## Computed volume per atom and minimum direct gap of crystals that contain gallium

Listed: 10 crystals that contain gallium, with their volume per atom and minimum direct gap from PBEsol calculations in VASP.

| crystal | volume per atom (Å³) | minimum direct gap (eV) |
|---|---|---|
| Sc4AlGaIn2N8 (Cm) | 10.98 | 0.99 |
| Ga3PN2 (Cmc2_1) | 13.78 | 1.81 |
| Al3Ga2P5 (C2) | 20.33 | 1.96 |
| Ga3AsP2 (I-4m2) | 20.90 | 1.28 |
| Ga4InP5 (R3m) | 21.10 | 1.10 |
| Al3Ga4As6P (R3m) | 22.41 | 0.77 |
| Al2GaInS6 (Pm) | 22.76 | 1.43 |
| Al2Ga2SbAs3 (Pm) | 24.23 | 0.57 |
| ScGaIn2As4 (P3m1) | 26.79 | 0.22 |
| AlGa2Sb3 (Pm) | 28.82 | 0.31 |

Minimum direct gap and volume per atom mostly run opposite: a larger minimum direct gap usually means a smaller volume per atom. Counterexample: Al2GaInS6 and Sc4AlGaIn2N8. Minimum direct gap: 1.43 eV and 0.99 eV. Volume per atom: 22.76 Å³ and 10.98 Å³. So Al2GaInS6 has the larger minimum direct gap and yet the larger volume per atom.